Properties of crystals of two elements: effective electron mass, volume per atom and effective hole mass

This table contains effective electron mass, volume per atom and effective hole mass of 9 crystals of two elements, computed at the r2SCAN+rVV10 level with VASP 6.6.1.

\begin{tabular}{lrrrr}
\hline
crystal & structure & electron mass (mₑ) & volume per atom (Å³) & hole mass (mₑ) \\
\hline
TiO2 & I4\_1/amd & 0.6 & 11.4 & 1.432 \\
Al4C3 & R-3m & 0.3 & 11.4 & 0.750 \\
MoO3 & Pnma & 1.0 & 12.3 & 1.627 \\
RuO4 & P-43n & 2.2 & 14.1 & 3.465 \\
Mg2Ge & antifluorite & 0.2 & 21.3 & 0.201 \\
ZrS2 & P6\_3mc & 0.7 & 23.1 & 0.829 \\
CdCl2 & Ibam & 0.4 & 26.7 & 1.178 \\
MgTe & wurtzite & 0.2 & 33.4 & 0.499 \\
InTe & P6\_3/mmc & 0.3 & 36.1 & 0.185 \\
\hline
\end{tabular}

Averaged over the 3 crystals that contain oxygen, the effective electron mass is 1.3 mₑ. The remaining crystals average 0.3 mₑ. Crystals with a larger effective electron mass mostly have a larger effective hole mass as well. Not all crystals follow this pattern. For InTe, the effective electron mass is 0.3 mₑ and thus larger than the 0.2 mₑ of MgTe, while the effective hole mass of InTe (0.185 mₑ) is smaller than that of MgTe (0.499 mₑ).